We report electron affinity and minimum direct gap of 12 films with (010) faces that contain oxygen, all computed with r2SCAN using the unnamed plane-wave code.

| crystal | crystal structure | film | electron affinity (eV) | minimum direct gap (eV) |
|---|---|---|---|---|
| Ta2O5(010) | Pmmn | 19.7 Å | 4.3 | 2.455 |
| Mg2ZnHgO4(010) | Amm2 | 15.9 Å | 5.0 | 0.860 |
| Al2SiGeO7(010) | Cm | 3.9 Å | 4.1 | 1.852 |
| Sc2TiSiO7(010) | Cm | 13.0 Å | 2.2 | 4.288 |
| ZrO2(010) | Pca2_1 | 10.1 Å | 3.5 | 3.904 |
| PbSO3(010) | P2_1/m | 5.3 Å | 2.6 | 3.830 |
| SnSiO4(010) | Cmmm | 6.5 Å | 5.5 | 2.394 |
| LaTaO4(010) | P2/c | 17.0 Å | 2.6 | 4.467 |
| AlGaO3(010) | Cc | 11.2 Å | 3.7 | 3.740 |
| Zr2SO3(010) | – | 10 Å, S at the surface | 4.7 | 2.578 |
| TaGaO4(010) | P2/c | 16.7 Å | 4.1 | 3.832 |
| LaInCu2O4(010) | C2/m | 3.6 Å | 2.9 | 2.040 |

Where the minimum direct gap is larger, the electron affinity is usually smaller. An exception is TaGaO4(010): its minimum direct gap is larger than that of LaInCu2O4(010) (3.832 eV against 2.040 eV), yet its electron affinity is larger (4.1 eV against 2.9 eV). LaTaO4(010) has the largest minimum direct gap (4.467 eV), Mg2ZnHgO4(010) the smallest (0.860 eV).